For 8 crystals of space group Immm that contain silicon, I calculated the minimum optical phonon frequency, shear modulus and formation energy with PBEsol as implemented in the unnamed code. The results are collected in the following table.

```
crystal    min. optical phonon at Γ (cm⁻¹)  shear modulus (GPa)  formation energy (eV/atom)
WSi3O8                                 201               170.27                     −2.3802
Sc2AlSi2                               158                71.04                     −0.7579
Zr2AlSi2                               131                84.96                     −0.8218
Nb2PtSi2                               114               115.68                     −0.7923
CoNi4Si10                              103                67.62                     −0.5014
Hf2AlSi2                                92                86.83                     −0.7025
TiNbSi2                                 71                69.84                     −0.5367
NbWSi2                                −128                78.38                     −0.1323
```

The lowest shear modulus in this set is that of CoNi4Si10 (67.62 GPa), and the highest is that of WSi3O8 (170.27 GPa). There is a general tendency for the formation energy to be lower when the shear modulus is higher. For NbWSi2 and TiNbSi2, the trend is reversed: NbWSi2 has the higher shear modulus of the two (78.38 GPa and 69.84 GPa), but the formation energy of NbWSi2 (−0.1323 eV/atom) is higher than that of TiNbSi2 (−0.5367 eV/atom).

A negative frequency in the table below marks an imaginary mode, which means the structure is unstable in the form considered here.